The values in the table were not taken from experiment but calculated with PBE+D3 in GPAW 26.7.0: they gave the effective electron mass and minimum direct gap of 11 crystals of three elements. All crystal structures had been relaxed beforehand with r2SCAN. The mean atomic mass in the table was not a result of the calculations but followed directly from the formula.

| crystal | mean atomic mass (u) | electron mass (mₑ) | minimum direct gap (eV) |
|---|---|---|---|
| BPO4 (I-4) | 18 | 0.58 | 7.838 |
| AlPO4 (I-4) | 20 | 0.57 | 5.886 |
| GaPO4 (I-4) | 27 | 0.57 | 5.166 |
| LiCuCl2 (R-3m) | 35 | 0.37 | 1.746 |
| LiAgCl2 (R-3m) | 46 | 0.38 | 2.886 |
| LiZnSb (P6_3mc) | 65 | 0.13 | 0.462 |
| MgCd5S6 (Cm) | 65 | 0.15 | 1.417 |
| ZnCd5S6 (Cm) | 68 | 0.13 | 1.196 |
| LiAuCl2 (R-3m) | 69 | 0.35 | 1.421 |
| Cd5HgS6 (Cm) | 80 | 0.10 | 0.802 |
| Cd5PbS6 (Cm) | 80 | 0.31 | 1.676 |

Crystals with a larger effective electron mass mostly had a larger minimum direct gap as well, though the tendency was not strict. This did not hold for LiZnSb and Cd5HgS6. Although the effective electron mass was larger for LiZnSb (0.13 mₑ) than for Cd5HgS6 (0.10 mₑ), the minimum direct gap of LiZnSb (0.462 eV) was smaller than that of Cd5HgS6 (0.802 eV). The largest effective electron mass in the table belonged to BPO4, at 0.58 mₑ, while Cd5HgS6 had the smallest effective electron mass, at 0.10 mₑ. Along the series LiCuCl2 0.37 mₑ, LiAgCl2 0.38 mₑ, LiAuCl2 0.35 mₑ, where one element moved down its group, the effective electron mass showed no steady trend. Taking only the 3 crystals that contain oxygen, we obtained a mean effective electron mass of 0.57 mₑ, compared with 0.24 mₑ for all others.